## Volume per atom, effective electron mass and density for a set of crystals that contain tin

The table lists 7 crystals that contain tin. For each one it gives the volume per atom, effective electron mass and density. All values were calculated with PBEsol in GPAW 26.7.0.

| crystal | structure | volume per atom (Å³) | electron mass (mₑ) | density (g/cm³) |
|---|---|---|---|---|
| Ti4PdPt3SiSn3 | R3m | 18.631 | 1.317 | 9.413 |
| Ti4PdPt3Si2Sn2 | Cmm2 | 17.941 | 1.255 | 9.076 |
| Y4HfTi2SnO14 | C2/m | 12.130 | 1.465 | 6.052 |
| Y4Ti3SnO14 | R-3m | 11.805 | 1.512 | 5.383 |
| TiSnO3 | I4/m | 14.081 | 0.886 | 5.061 |
| SnCO4 | C2 | 10.751 | 0.432 | 5.013 |
| Mg2TiSnO6 | P4/mmm | 11.857 | 0.293 | 4.358 |

Sort the crystals by density, and the effective electron mass mostly climbs along with it. Not every crystal fits. Ti4PdPt3SiSn3 has a higher density than Y4Ti3SnO14, 9.413 g/cm³ against 5.383 g/cm³. Yet its effective electron mass is smaller, 1.317 mₑ against 1.512 mₑ. The effective electron mass ranges from 0.293 mₑ for Mg2TiSnO6 up to 1.512 mₑ for Y4Ti3SnO14.